**Computed net spin moments per atom of crystals that contain nickel**

The following table presents the net spin moments per atom of 10 crystals that contain nickel, as calculated with WC using SIESTA. Structural relaxation preceded these calculations and was performed with PBEsol. The column for mean atomic mass is derived from the composition of each crystal rather than from the calculations.

```
crystal      structure  mean atomic mass (u)  net moment per atom (μB)
MgNi3O4          Pm-3m                 33.05                      0.00
MnAl4Co2Ni        Cmmm                 42.43                      0.12
CoNi3B2           Fmm2                 42.77                      0.13
AlNi3       Cu3Au type                 50.77                      0.14
Ti2ZnNiO6           R3                 31.58                      0.20
MnNi6Sn         P4/mmm                 65.73                      0.59
MnFeNi2          P-6m2                 57.04                      0.72
MnFeNi9Pt         P4mm                 69.51                      1.00
CoNi            P4/mmm                 58.81                      1.16
FeCoNi2           Pmm2                 58.04                      1.40
```

The net spin moment per atom ranges from 0.00 μB for MgNi3O4 to 1.40 μB for FeCoNi2. The table shows a tendency for the mean atomic mass to increase along with the net spin moment per atom, such that crystals with a larger net spin moment per atom mostly have a higher mean atomic mass.

A counterexample is provided by Ti2ZnNiO6 and MnAl4Co2Ni. With a net spin moment per atom of 0.20 μB, Ti2ZnNiO6 exceeds the 0.12 μB of MnAl4Co2Ni in this respect, yet its mean atomic mass is lower: 31.58 u, as opposed to 42.43 u for MnAl4Co2Ni. A further exception is found for FeCoNi2 and MnNi6Sn: FeCoNi2 has the larger net spin moment per atom of the two (1.40 μB against 0.59 μB), yet its mean atomic mass of 58.04 u is lower than that of MnNi6Sn (65.73 u). Among the crystals in the table, 3 contain iron. Their mean net spin moment per atom is 1.04 μB, compared with 0.33 μB for the remainder.

These calculations make no statement about whether the crystals can all be obtained, and certain of them are known only as computed structures.